**Calculated values for crystals that contain bromine, band gaps**

For 13 crystals that contain bromine we calculated the band gaps with LDA, using GPAW 26.7.0. The results are collected in the table below. The structures used here were first relaxed with rev-vdW-DF2. The tabulated values were then calculated on those fixed structures. The mean atomic mass follows from the formula, so it does not depend on the method used.

```
crystal,structure,mean atomic mass (u),band gap (eV)
CrCoS2Br2,Pmm2,55.8,0.00
KGaBr2Cl2,C2/m,56.6,1.49
MoBr2O2,Cc,57.6,0.90
MoSiBr4N2,Amm2,59.0,1.38
Al2SbBr,P-6m2,63.9,0.00
SeBr,Aea2,79.4,0.72
InAgBrCl,Amm2,84.5,0.90
CdSnBr4,C2/m,91.8,2.05
In2AsBr,P-6m2,96.1,0.21
Ga2BiBr,P-6m2,107.1,0.00
In2SbBr,P-6m2,107.8,0.00
CdSnI3Br,Cm,115.3,1.54
In2BiBr,P-6m2,129.6,0.00
```

CrCoS2Br2 and KGaBr2Cl2 are close in mean atomic mass, at 55.8 u and 56.6 u, while their band gap differs noticeably: 0.00 eV for CrCoS2Br2, 1.49 eV for KGaBr2Cl2. The mean atomic mass and the band gap of these crystals do not follow each other in any clear way.